### Crystals of space group P3m1 that contain germanium: calculated minimum optical phonon frequency and density

Calculations with UPET at the PET-OMat-S level supply the minimum optical phonon frequency and density of the 12 crystals of space group P3m1 that contain germanium assembled in the table.

| crystal | min. optical phonon at Γ (cm⁻¹) | density (g/cm³) |
|---|---|---|
| WSi2GeO8 | -146 | 2.9 |
| Ge13Sn3 | 25 | 5.1 |
| EuGeP2 | 28 | 4.3 |
| Si3GeSn2 | 40 | 4.2 |
| Si6Ge5Sn | 40 | 3.9 |
| KNaGe7 | 40 | 4.7 |
| Si14GeC | 52 | 2.6 |
| Si3Ge5 | 54 | 4.1 |
| SiGe5 | 55 | 4.7 |
| Si2Ge3C | 68 | 4.3 |
| Si5Ge | 87 | 2.8 |
| TiGe3C4 | 98 | 5.2 |

Across the table, the density and the minimum optical phonon frequency appear largely unrelated. The highest density in the set belongs to TiGe3C4 (5.2 g/cm³), and the lowest to Si14GeC (2.6 g/cm³).

Imaginary phonon frequencies appear in the table with a negative sign. Wherever they occur, the structure in its present form is not stable.